**Calculated maximum gap near the Fermi level, distance to the site's neighbours and change in volume per atom for point defects in crystals that contain selenium**

The table below lists the maximum gap near the Fermi level, distance to the site's neighbours and change in volume per atom of 18 point defects in crystals that contain selenium, calculated with r2SCAN+D3(BJ) in VASP 6.6.1.

| crystal | crystal structure | defect | max. gap near the Fermi level (eV) | mean distance to neighbours (Å) | change in volume (%) |
|---|---|---|---|---|---|
| BiSbTe2Se | Pm | 12.5% As | 0.3 | 2.9888 | -4.2 |
| SnSe2 | CdI2 type | Al-doped, cell of 27 atoms | 0.7 | 2.5959 | -4.0 |
| Se | P3_221 | P-doped, cell of 27 atoms | 0.5 | 2.3275 | -2.1 |
| Sb4Te5Se | P2/m | P-doped, cell of 40 atoms | 0.2 | 2.8925 | -2.0 |
| Sn2SeS3 | P3m1 | 12.5% Al | 0.8 | 2.5238 | -1.9 |
| HfSeS | P3m1 | P-doped, cell of 27 atoms | 0.9 | 2.5328 | -1.4 |
| Sb2Te2Se | R3m | Ti-doped, cell of 35 atoms | 0.4 | 2.7611 | -1.2 |
| Mo4TeSe4S3 | Pm | As-doped, cell of 24 atoms | 0.4 | 2.5250 | -1.0 |
| GaSe | P-6m2 | Ag-doped, cell of 32 atoms | 0.7 | 2.5169 | -0.8 |
| W2SeS3 | Cm | P-doped, cell of 36 atoms | 0.9 | 2.4160 | -0.8 |
| InSe | P6_3/mmc | Ta-doped, cell of 32 atoms | 0.3 | 2.5838 | -0.6 |
| Ga4Se3S | P3m1 | 6.25% Si | 1.2 | 2.3769 | -0.6 |
| Ga4Te3Se | P3m1 | Br-doped, cell of 32 atoms | 0.3 | 2.6893 | -0.6 |
| SnSeS | P3m1 | 20% In | 0.6 | 2.7236 | -0.5 |
| WMoSe2S2 | Pm | 25% P | 0.3 | 2.4017 | -0.4 |
| W2Te2SeS | P3m1 | As-doped, cell of 24 atoms | 0.3 | 2.5486 | 0.0 |
| W3MoSeS7 | P3m1 | 4.76% Sb | 0.6 | 2.7505 | 1.5 |
| W2Mo2Se3S5 | P3m1 | Sb-doped, cell of 36 atoms | 0.3 | 2.7408 | 1.6 |

The change in volume per atom is largest for Sb-doped W2Mo2Se3S5 and smallest for BiSbTe2Se with 12.5% As, at 1.6 % and -4.2 % respectively. The change in volume per atom and the maximum gap near the Fermi level show no clear relation in this table. The mean change in volume per atom is 0.4 % over the 5 crystals that contain tungsten and -1.6 % over the rest.